**Crystals that contain silicon: bulk modulus, shear modulus and volume per atom**

For 6 crystals that contain silicon, the bulk modulus, shear modulus and volume per atom given here were computed with rev-vdW-DF2, using VASP.

| crystal | bulk modulus (GPa) | shear modulus (GPa) | volume per atom (Å³) |
|---|---|---|---|
| SiSe2 (CdI2 type) | 39.6 | 26.6 | 21.6 |
| Si3GeS8 (I-42m) | 35.1 | 19.9 | 21.1 |
| SiS2 (P4_2/nmc) | 36.2 | 21.1 | 20.8 |
| HfPtSi (half-Heusler) | 168.1 | 66.1 | 18.7 |
| RuSi (CsCl type) | 259.5 | 108.8 | 12.6 |
| TiSiC2 (P-6m2) | 163.0 | 52.5 | 11.4 |

At 21.6 Å³, the volume per atom of SiSe2 is the largest listed, whereas that of TiSiC2, at 11.4 Å³, is the smallest. There is a broad tendency for the volume per atom to move opposite to the bulk modulus, so that a higher bulk modulus mostly comes with a smaller volume per atom. Compare SiSe2 with Si3GeS8. The former has the higher bulk modulus, 39.6 GPa against 35.1 GPa, but its volume per atom is larger, 21.6 Å³ against 21.1 Å³.